In this exercise we work with 17 point defects in crystals that contain germanium, whose maximum gap near the Fermi level and change in volume per atom were computed at the PBEsol level in VASP 6.6.1.

| crystal | crystal structure | defect | max. gap near the Fermi level (eV) | change in volume (%) |
|---|---|---|---|---|
| Si13Ge3 | Cm | Al-doped, cell of 32 atoms | 0.207 | 0.71 |
| Ge3Sn3N8 | P-6 | Bi-doped, cell of 28 atoms | 0.209 | 1.18 |
| TiGeO4 | Cmmm | 25% N | 0.312 | 3.99 |
| Si4Ge | R-3m | B-doped, cell of 30 atoms | 0.350 | −2.80 |
| GeSnO4 | Cmmm | Cl-doped, cell of 24 atoms | 0.364 | 7.28 |
| Si5Ge | Imm2 | 4% As | 0.482 | 0.01 |
| GeSn3O8 | Pmmm | Bi-doped, cell of 24 atoms | 1.056 | 3.49 |
| Ge3N4 | Fd-3m | 12.5% C | 1.260 | 1.88 |
| In2Ge2O7 | Fd-3m | Mg-doped, cell of 44 atoms | 1.472 | −0.53 |
| SiGe2SnO8 | C2/m | 4.17% Cl | 1.526 | 5.90 |
| SiGeO4 | Cmmm | Ag-doped, −2.25% biaxial strain in the (001) plane, cell of 24 atoms | 1.824 | 1.97 |
| HfSi4GeN8 | F-43m | 12.5% O | 1.998 | 1.68 |
| Mg2SiGeN4 | Pc | O-doped, cell of 32 atoms | 2.184 | 1.17 |
| SiGe5N8 | R-3m | Ga-doped, cell of 28 atoms | 2.277 | 0.72 |
| Zr3GeO8 | Cmmm | Cl-doped, cell of 24 atoms | 2.281 | 4.76 |
| Mg2GeO4 | spinel | Ga-doped, cell of 56 atoms | 3.200 | 0.53 |
| KAlGeO4 | P31c | 16.7% Si | 3.665 | 0.00 |

Of all entries, Cl-doped GeSnO4 shows the largest change in volume per atom (7.28 %), while B-doped Si4Ge shows the smallest (−2.80 %). Within this table, change in volume per atom and maximum gap near the Fermi level show no clear relation. Averaged over the 4 crystals that contain tin, the change in volume per atom comes to 4.46 %, compared with 1.08 % for the rest.